Calculations with rev-vdW-DF2, performed in VASP 6.6.1, provide the minimum direct gap, formation energy, volume per atom and density of the 17 crystals that contain tin tabulated below.

| crystal | minimum direct gap (eV) | formation energy (eV/atom) | volume per atom (Å³) | density (g/cm³) |
|---|---|---|---|---|
| CuSn2SbCl8 (P4mm) | 0.5 | −0.776 | 26.9 | 3.63 |
| GeSnS4 (P-3m1) | 1.0 | −0.396 | 21.4 | 4.14 |
| SnSO4 (Pnma) | 4.0 | −1.534 | 13.7 | 4.34 |
| SnPSe3 (C2/m) | 0.5 | −0.201 | 28.4 | 4.53 |
| GeSnS2 (Pmn2_1) | 1.1 | −0.490 | 22.7 | 4.68 |
| SnF2 (P2_12_12_1) | 3.8 | −2.374 | 17.3 | 5.02 |
| Sn6SeS5 (Amm2) | 0.2 | −0.565 | 24.6 | 5.35 |
| GeSnO2 (Pma2) | 2.2 | −1.326 | 16.7 | 5.55 |
| Sn8Se7S (Pm) | 0.7 | −0.490 | 26.9 | 5.92 |
| Sn8TeSe7 (Cm) | 0.7 | −0.443 | 28.0 | 6.05 |
| ZnSnO2 (Aem2) | 2.1 | −1.371 | 14.6 | 6.12 |
| SnO2 (CdI2 type) | 1.7 | −1.636 | 13.6 | 6.13 |
| ZnSnO2 (Cmc2_1) | 1.3 | −1.324 | 13.8 | 6.51 |
| SnPbTeSe (R3m) | 0.2 | −0.430 | 30.8 | 7.18 |
| Sn3Pb5TeSe7 (Pm) | 0.2 | −0.502 | 29.3 | 7.34 |
| SnPb3O4 (Pmm2) | 2.2 | −1.306 | 19.8 | 8.44 |
| SnPb3O4 (Pm) | 1.7 | −1.295 | 19.2 | 8.70 |

- The volume per atom and the minimum direct gap show a broad tendency to run in opposite directions. Crystals with a larger volume per atom mostly have a smaller minimum direct gap.
- The trend does not hold for all pairs. The volume per atom of SnF2 is larger than that of SnO2 (17.3 Å³ against 13.6 Å³), but its minimum direct gap is larger (3.8 eV against 1.7 eV).
- The 6 crystals that contain selenium have a mean volume per atom of 28.0 Å³, compared with 18.2 Å³ for the remaining ones.
- A similar volume per atom does not imply a similar minimum direct gap. For SnSO4 and ZnSnO2 (Cmc2_1), the volume per atom is 13.7 Å³ and 13.8 Å³, respectively, while the minimum direct gap is 4.0 eV and 1.3 eV.